### Calculated formation energies of crystals of space group R3m

This table gives calculated formation energies for 13 crystals of space group R3m. The calculations used rVV10 and were run in VASP 6.6.1. The chemical formula fixes the mean atomic mass, so this quantity requires no calculation.

| crystal | mean atomic mass (u) | formation energy (eV/atom) |
|---|---|---|
| MgSiTe3 | 87.0 | −0.15 |
| ZnIn2P2Br2 | 73.8 | −0.35 |
| ZnSb2P2I2 | 89.2 | −0.09 |
| SrSnTeSe2 | 98.4 | −0.77 |
| In2GeTe2S2 | 88.8 | −0.15 |
| ZnIn2P2I2 | 87.3 | −0.26 |
| Sc2GeSe4 | 68.3 | −1.22 |
| ZnIn2P2Cl2 | 61.1 | −0.41 |
| SnBiSbTe4 | 137.1 | −0.21 |
| CdSiTe2Se | 94.9 | −0.04 |
| Sc2GeTe4 | 96.1 | −0.83 |
| ScGaGeS4 | 45.1 | −1.03 |
| GeSn2C2 | 66.8 | 0.68 |

Within this set, the mean atomic mass does not follow the formation energy in any recognizable way.